**Crystals that contain indium compared by formation energy, volume per atom and density**

For 11 crystals that contain indium, the following table gives the formation energy, volume per atom and density as calculated with MACE-MPA-0+D3(BJ) in MACE 0.3.16. Keep in mind that the mean atomic mass column is taken from the formula, not from the calculations.

```
crystal            formation energy (eV/atom)  volume per atom (Å³)  mean atomic mass (u)  density (g/cm³)
GaInO3 (R32)                           -1.904                11.352                    47             6.80
AlInAg2O4 (P-6m2)                      -1.590                12.967                    53             6.75
GaInTeS (Pmn2_1)                       -0.374                25.222                    86             5.67
In2PN (P3m1)                            0.019                20.219                    69             5.64
GaInSe2 (Pmn2_1)                       -0.545                27.287                    86             5.21
In8Se7S (R3m)                          -0.516                29.945                    94             5.21
Ga2In2As3P (Pm)                        -0.244                24.932                    78             5.20
In4Se3S (R3m)                          -0.524                29.450                    91             5.13
AlGa3In2As6 (Cm)                       -0.276                24.759                    76             5.12
GaIn2P3 (P3m1)                         -0.223                24.083                    65             4.51
ScGaIn2P4 (P3m1)                       -0.379                24.410                    59             3.98
```

Looking down the volume per atom column, the largest value belongs to In8Se7S (29.945 Å³) and the smallest to GaInO3 (11.352 Å³). As a rule of thumb, the mean atomic mass tends to be higher where the volume per atom is larger. There are exceptions. Not all crystals follow this pattern. The volume per atom is larger for ScGaIn2P4 (24.410 Å³) than for In2PN (20.219 Å³), whereas the mean atomic mass of ScGaIn2P4 (59 u) is lower than that of In2PN (69 u). The 3 crystals that contain selenium have a mean volume per atom of 28.894 Å³. The others average 20.993 Å³.